A table of mean nearest-neighbour distance, longitudinal speed of sound and Debye temperature for crystals of two elements

Here we collect the mean nearest-neighbour distance, longitudinal speed of sound and Debye temperature of 14 crystals of two elements. Every value was calculated with PET-OMat-S+D3(BJ), using UPET.

| crystal | structure | mean nearest-neighbour distance (Å) | longitudinal speed of sound (km/s) | elastic Debye temperature (K) |
|---|---|---|---|---|
| CsF | rock salt | 3.024 | 2.9 | 167.93 |
| InSb | zinc blende | 2.838 | 3.1 | 151.82 |
| BaTe | rock salt | 3.498 | 3.2 | 172.21 |
| HgS | zinc blende | 2.564 | 3.2 | 170.48 |
| BaSe3 | P4/mbm | 2.861 | 3.6 | 220.07 |
| BaS | rock salt | 3.194 | 4.2 | 249.75 |
| Mg3Sb2 | P-3m1 | 2.862 | 4.2 | 244.67 |
| Sn3N4 | P6_3/m | 2.038 | 4.9 | 256.42 |
| InN | wurtzite | 2.169 | 5.5 | 383.27 |
| MgS | wurtzite | 2.434 | 6.2 | 333.29 |
| MgS | zinc blende | 2.436 | 6.3 | 352.26 |
| TiO2 | Fd-3m | 1.817 | 8.0 | 352.93 |
| ScN | rock salt | 2.239 | 9.8 | 892.93 |
| Si3N4 | I-43d | 1.745 | 11.7 | 1063.56 |

Looking down the Debye temperature column, the largest value belongs to Si3N4 (1063.56 K) and the smallest to InSb (151.82 K). A higher longitudinal speed of sound mostly goes with a higher Debye temperature here, although the trend is not strict. Not all crystals follow this pattern. The longitudinal speed of sound is higher for MgS (zinc blende) (6.3 km/s) than for InN (5.5 km/s), whereas the Debye temperature of MgS (zinc blende) (352.26 K) is lower than that of InN (383.27 K).